Results: surface energy and ionisation energy for films with (110) faces

For 8 films with (110) faces I calculated the surface energy and ionisation energy with PBE, using VASP. The results are in the table.

| crystal | crystal structure | film | surface energy (J/m²) | ionisation energy (eV) |
|---|---|---|---|---|
| YN(110) | rock salt | 10.4 Å | 2.1 | 2.89 |
| Pb2SeS(110) | P4mm | 9.2 Å | 0.2 | 4.57 |
| AlN(110) | zinc blende | 4.7 Å | 2.3 | 5.16 |
| KTlI2(110) | P4/mmm | 12.2 Å | 0.1 | 5.27 |
| AlCuS2(110) | I-42d | 7.6 Å | 0.5 | 5.52 |
| AgIO4(110) | I-42m | 3.7 Å | 0.1 | 7.14 |
| Cd2As2O7(110) | C2/m | 11.1 Å | 0.4 | 7.30 |
| TiO2(110) | rutile | 9.9 Å | 0.7 | 7.37 |

There is no clear tendency linking ionisation energy and surface energy among these entries. Taking only the 3 crystals that contain oxygen, I get a mean ionisation energy of 7.27 eV, against 4.68 eV for all other entries.